I calculated the band gaps of 7 crystals that contain tellurium with SCAN, using GPAW, and the values are collected in the table below. The crystal structures I started from were relaxed with PBE+D3(BJ). I added the mean atomic mass for comparison, but it comes straight from the formula rather than from the calculations.

| crystal | structure | band gap (eV) | mean atomic mass (u) |
|---|---|---|---|
| WMoTe4 | Pm | 0.00 | 131.70 |
| Ta2Te3Se | P3m1 | 0.00 | 137.28 |
| ZrMoTeO8 | P3m1 | 3.62 | 40.25 |
| WTeS | R3m | 0.64 | 114.50 |
| HfTe2 | CdI2 type | 0.00 | 144.56 |
| Al4TeSe2S | P3m1 | 0.98 | 53.19 |
| W2TeSe3 | P3m1 | 0.90 | 122.03 |

As far as I can see, band gap tends to drop as mean atomic mass rises in this set. I'd point out W2TeSe3 and WTeS as a counterexample. W2TeSe3 has a mean atomic mass of 122.03 u and WTeS one of 114.50 u, while their band gaps are 0.90 eV and 0.64 eV, so the band gap of W2TeSe3 is larger.